**Aluminium vacancies in crystals that contain oxygen and their calculated outward shift of the neighbours, defect formation energy and maximum shift of a host atom**

Calculated values of the outward shift of the neighbours, defect formation energy and maximum shift of a host atom are reported for 10 aluminium vacancies in crystals that contain oxygen. All calculations were performed with SevenNet at the SevenNet-l3i5 level.

| crystal | crystal structure | defect | mean outward shift of neighbours (Å) | defect formation energy (eV) | max. shift of a host atom (Å) |
|---|---|---|---|---|---|
| LaYAl2O6 | R32 | Al vacancy, cell of 39 atoms | 0.1 | 11.1 | 0.606 |
| LuAl3O6 | R3 | Al vacancy (site 1 of 3), cell of 39 atoms | 0.1 | 10.1 | 0.442 |
| La3Al2GaO9 | P-3m1 | Al vacancy, cell of 44 atoms | 0.1 | 10.8 | 0.330 |
| ScAlO3 | R32 | Al vacancy, cell of 39 atoms | 0.3 | 10.4 | 0.310 |
| Sc2AlInO6 | R3 | Al vacancy, cell of 39 atoms | 0.3 | 10.6 | 0.304 |
| BaAl5O9 | P6_3/mmc | Al vacancy (4-fold site), cell of 29 atoms | 0.2 | 11.9 | 0.269 |
| MgZnAl4O8 | F-43m | Al vacancy, cell of 27 atoms | 0.2 | 11.3 | 0.247 |
| AlIn3O6 | R3 | Al vacancy, cell of 39 atoms | 0.2 | 11.7 | 0.226 |
| AlGa3O6 | R3 | Al vacancy, cell of 39 atoms | 0.2 | 11.8 | 0.210 |
| Al2SiO5 | Pnma | Al vacancy (4-fold site), cell of 31 atoms | 0.1 | 12.5 | 0.180 |

The upper end of the defect formation energy range is occupied by the Al vacancy in Al2SiO5 (12.5 eV) and the lower end by the Al vacancy in LuAl3O6 (10.1 eV). In most cases, the maximum shift of a host atom is smaller where the defect formation energy is higher. One counterexample is found in the Al vacancy in LaYAl2O6, whose defect formation energy is higher than that of the Al vacancy in ScAlO3 (11.1 eV against 10.4 eV) while its maximum shift of a host atom is larger (0.606 Å against 0.310 Å). Neutral defects are considered, with energies referenced to the pure elements as the source and sink of atoms.